Below are 8 films with (110) faces that contain platinum with their mean nearest-neighbour distance and surface energy. All values were calculated in UPET at the PET-OMat-S level.

```
crystal       crystal structure    film  mean nearest-neighbour distance (Å)  surface energy (J/m²)
NiPtSi2(110)               P4mm   9.2 Å                               2.3591                   0.70
NiPtSi(110)               I-4m2   9.8 Å                               2.3635                   1.47
Al2CoPt(110)             P4/mmm   4.2 Å                               2.5013                   1.48
Fe2PdPt(110)               Pmmm   8.8 Å                               2.6114                   1.69
VNiPt(110)                 Imm2   6.5 Å                               2.5345                   2.06
FeNiPt2(110)             P4/mmm   5.8 Å                               2.6270                   2.14
NiPt(110)                P4/mmm   5.8 Å                               2.6052                   2.17
CoPt(110)                P4/mmm  11.3 Å                               2.6056                   2.17
```

- NiPtSi2(110) and NiPtSi(110) have nearly the same mean nearest-neighbour distance (2.3591 Å and 2.3635 Å) but clearly different surface energies (0.70 J/m² and 1.47 J/m²).
- Most crystals with a larger mean nearest-neighbour distance have a higher surface energy too, but the trend is not strict.
- Against the trend, Fe2PdPt(110) has a surface energy of 1.69 J/m², lower than the 2.17 J/m² of NiPt(110), even though its mean nearest-neighbour distance of 2.6114 Å is larger than the 2.6052 Å of NiPt(110).